Using GPAW at the LDA level, we obtain the Poisson's ratio, longitudinal speed of sound and band gap of 12 crystals of space group P-4m2, listed in the table.

```json
[
  {"crystal": "SiSnC2", "Poisson's ratio": 0.219, "longitudinal speed of sound (km/s)": 7.933, "band gap (eV)": 1.115},
  {"crystal": "Ga2AsP", "Poisson's ratio": 0.257, "longitudinal speed of sound (km/s)": 5.558, "band gap (eV)": 1.050},
  {"crystal": "Al2SbAs", "Poisson's ratio": 0.272, "longitudinal speed of sound (km/s)": 5.206, "band gap (eV)": 0.661},
  {"crystal": "SiGe2Pb", "Poisson's ratio": 0.273, "longitudinal speed of sound (km/s)": 4.076, "band gap (eV)": 0.000},
  {"crystal": "InAlSb2", "Poisson's ratio": 0.285, "longitudinal speed of sound (km/s)": 4.095, "band gap (eV)": 0.605},
  {"crystal": "InBSb2", "Poisson's ratio": 0.306, "longitudinal speed of sound (km/s)": 4.154, "band gap (eV)": 0.000},
  {"crystal": "MgZnS2", "Poisson's ratio": 0.344, "longitudinal speed of sound (km/s)": 5.807, "band gap (eV)": 2.585},
  {"crystal": "ZnCdSe2", "Poisson's ratio": 0.344, "longitudinal speed of sound (km/s)": 4.055, "band gap (eV)": 0.705},
  {"crystal": "MgHgSe2", "Poisson's ratio": 0.373, "longitudinal speed of sound (km/s)": 3.499, "band gap (eV)": 0.588},
  {"crystal": "HgCdSe2", "Poisson's ratio": 0.377, "longitudinal speed of sound (km/s)": 3.329, "band gap (eV)": 0.000},
  {"crystal": "Hg2SeS", "Poisson's ratio": 0.389, "longitudinal speed of sound (km/s)": 3.180, "band gap (eV)": 0.000},
  {"crystal": "ZnCdO2", "Poisson's ratio": 0.413, "longitudinal speed of sound (km/s)": 5.105, "band gap (eV)": 0.000}
]
```

Crystals with a higher longitudinal speed of sound mostly have a larger band gap as well. A case that does not fit is the comparison of ZnCdO2 (longitudinal speed of sound 5.105 km/s, band gap 0.000 eV) with ZnCdSe2 (longitudinal speed of sound 4.055 km/s, band gap 0.705 eV), where the higher longitudinal speed of sound is accompanied by a smaller band gap. Averaging over the 3 crystals that contain zinc, we obtain a band gap of 1.097 eV. The remaining crystals average 0.447 eV.